The table holds effective electron mass, band gap and effective hole mass for 9 crystals of space group Cm. The values come from r2SCAN+rVV10 calculations run in VASP. Relaxation of the structures was done first, with PBEsol. Mean atomic mass comes from the formula alone, not from the calculations.

```
crystal,electron mass (mₑ),band gap (eV),hole mass (mₑ),mean atomic mass (u)
B4P3N,0.54,0.48,0.34,19
B4PN3,0.43,1.47,0.33,15
ScAl2GaN4,0.30,3.53,2.14,28
Ge3TeSeS,0.15,0.41,0.06,76
Si3Ge4Sn3,0.14,0.36,0.08,73
Zn2GeO3,0.49,1.69,1.67,42
Al4Sb2AsP,0.34,1.13,0.25,57
Al2GaIn2N5,0.18,1.53,0.94,42
YAl2GaN4,0.26,2.60,1.66,34
```

Crystals with a larger band gap mostly have a larger effective hole mass as well. The tendency fails for B4PN3 and B4P3N. Although B4PN3 has the larger band gap (1.47 eV against 0.48 eV), its effective hole mass is smaller (0.33 mₑ against 0.34 mₑ).